The table below lists the band gap and effective hole mass of 10 crystals that contain silicon, which I calculated with PBEsol in VASP. Before these calculations, the structures had been relaxed with another method, namely PBE. The mean atomic mass in the table is not a result of the calculations. It follows directly from the formula.

```
crystal     structure  band gap (eV)  hole mass (mₑ)  mean atomic mass (u)
Mg2SiGeN4          Pc          3.182             1.7                    26
Si3SnO8          Pmm2          3.032             1.4                    28
Si3Ge3N8         Imm2          1.984             0.7                    30
Zr3Si3N8         R-3m          0.984             0.6                    34
Zn2SiGeN4          Pc          2.413             0.7                    36
HfSi3Ge2N8         Cm          1.395             0.6                    37
HfSi2SnO8        Cmmm          2.479             1.5                    40
Si2Ge            C2/c          0.300             0.2                    43
Zr2HfSiO8         I-4          4.057             2.1                    43
Hf3Si3N8         R-3m          1.296             0.7                    52
```

If we sort the table by effective hole mass, Si2Ge comes at one end with 0.2 mₑ and Zr2HfSiO8 at the other with 2.1 mₑ. On the whole, crystals with a larger band gap also have a larger effective hole mass, though the rule is not strict. Not every pair fits. For Si3SnO8 and HfSi2SnO8 the band gap is 3.032 eV and 2.479 eV, the effective hole mass 1.4 mₑ and 1.5 mₑ, so Si3SnO8 has the smaller effective hole mass in spite of its larger band gap. Among the 3 crystals that contain oxygen, the effective hole mass averages 1.7 mₑ. Among the others it averages 0.7 mₑ.